Each row of the table is one of 13 crystals of space group P6_422. The columns hold formation energy, lattice parameter a and density. These were obtained from calculations with MACE-MPA-0 in MACE.

| crystal | formation energy (eV/atom) | a (Å) | density (g/cm³) |
|---|---|---|---|
| MoSn2 | 0.2247 | 5.26 | 9.4 |
| TaSi2 | -0.4863 | 4.76 | 9.1 |
| VSn2 | 0.1965 | 5.28 | 8.0 |
| VGe2 | -0.1629 | 4.80 | 7.4 |
| CrSn2 | 0.3296 | 5.48 | 7.3 |
| ZnTe | -0.3444 | 4.33 | 6.0 |
| NbSi2 | -0.5669 | 4.79 | 5.6 |
| LuPO4 | -3.1726 | 6.76 | 5.4 |
| CrSi2 | -0.3164 | 4.45 | 5.0 |
| VSi2 | -0.4864 | 4.56 | 4.7 |
| SnO2 | -1.4366 | 5.94 | 3.6 |
| GeO2 | -1.7369 | 5.41 | 3.5 |
| SiO2 | -2.9693 | 5.10 | 2.4 |

Sorting by density gives a rough picture of the formation energy. Crystals with a higher density mostly also have a higher formation energy. The tendency does not hold for every pair. For TaSi2, the density is higher than for CrSn2 (9.1 g/cm³ and 7.3 g/cm³), but the formation energy is lower (-0.4863 eV/atom and 0.3296 eV/atom). The comparison of LuPO4 with SnO2 gives another exception. LuPO4 reaches the higher density of the two, with 5.4 g/cm³ for LuPO4 and 3.6 g/cm³ for SnO2. For formation energy, the value of LuPO4 is lower, with -3.1726 eV/atom for LuPO4 and -1.4366 eV/atom for SnO2. Consider the 4 crystals that contain oxygen. Their formation energy averages -2.3289 eV/atom. The remaining crystals average -0.1792 eV/atom. The formation energy ranges from -3.1726 eV/atom for LuPO4 to 0.3296 eV/atom for CrSn2. Going down the group in the series VSi2 -0.4864 eV/atom, VGe2 -0.1629 eV/atom, VSn2 0.1965 eV/atom, the formation energy increases at every step.